## Crystals of space group P-6m2 that contain sulfur, with calculated density and lattice parameter a

Calculations with PBE+D3(BJ) in VASP gave the density and lattice parameter a of 15 crystals of space group P-6m2 that contain sulfur, which are collected in the table. The column for mean atomic mass is obtained from the formula of each crystal and not from the calculations.

| crystal | density (g/cm³) | mean atomic mass (u) | a (Å) |
|---|---|---|---|
| Al4Se3S | 3.301 | 47.1 | 3.68 |
| Sc2CuSeS3 | 3.731 | 46.9 | 3.75 |
| NbMoS4 | 4.894 | 52.8 | 3.22 |
| TiMoSe2S2 | 5.330 | 61.0 | 3.27 |
| Nb3WS8 | 5.418 | 59.9 | 3.26 |
| TiReS4 | 5.691 | 60.4 | 3.26 |
| Mo2TeS3 | 6.129 | 69.3 | 3.23 |
| NbWS4 | 6.232 | 67.5 | 3.22 |
| VMoTe2S2 | 6.560 | 77.7 | 3.31 |
| TiWSe2S2 | 6.581 | 75.6 | 3.27 |
| ReWMo2S8 | 6.593 | 68.2 | 3.15 |
| VW3S8 | 6.929 | 71.6 | 3.15 |
| NbW3S8 | 7.058 | 75.1 | 3.19 |
| WMoTeS3 | 7.385 | 83.9 | 3.23 |
| TaW3S8 | 7.719 | 82.4 | 3.19 |

A higher density mostly goes together with a smaller lattice parameter a in this table. One departure from this concerns VMoTe2S2 and NbMoS4. Although the density of VMoTe2S2 is higher, at 6.560 g/cm³ against 4.894 g/cm³, its lattice parameter a is larger, at 3.31 Å against 3.22 Å. Averaged over the 4 crystals that contain selenium, the lattice parameter a is 3.49 Å, against 3.22 Å for the remaining crystals.